### Calculation of surface energy and electron affinity for films with (11-20) faces

Calculated values of the surface energy and electron affinity are reported here for 9 films with (11-20) faces. All calculations were carried out in GPAW at the PBE level.

| crystal | crystal structure | film | surface energy (J/m²) | electron affinity (eV) |
|---|---|---|---|---|
| LiCuHBr(11-20) | R3m | 3.8 Å | 0.04 | 2.336 |
| KBrO3(11-20) | R3m | 12.1 Å | 0.12 | 2.372 |
| AgSbTeSe(11-20) | P3m1 | 4.2 Å | 0.05 | 3.388 |
| Na2PtC2(11-20) | P-3m1 | 6.8 Å | 0.43 | 3.579 |
| CeAg2As2(11-20) | P-3m1 | 4.4 Å | 0.72 | 4.062 |
| InBP2(11-20) | R3m | 5.5 Å | 0.08 | 4.123 |
| Cd2SeS(11-20) | R3m | 6.4 Å | 0.33 | 4.197 |
| SiGe6C(11-20) | P3m1 | 7.7 Å | 0.67 | 4.351 |
| PbSb2O6(11-20) | P-31m | 8.1 Å | 0.92 | 4.923 |

A tendency is seen for the surface energy to rise with the electron affinity: a larger electron affinity mostly goes with a higher surface energy. An exception is found in InBP2(11-20) and Na2PtC2(11-20): the electron affinity of InBP2(11-20) is larger (4.123 eV against 3.579 eV), yet its surface energy is lower (0.08 J/m² against 0.43 J/m²). Of all entries, PbSb2O6(11-20) has the largest electron affinity, at 4.923 eV, while LiCuHBr(11-20) has the smallest, at 2.336 eV. A clear difference in surface energy is found between CeAg2As2(11-20) (0.72 J/m²) and InBP2(11-20) (0.08 J/m²), despite a nearly identical electron affinity of 4.062 eV and 4.123 eV.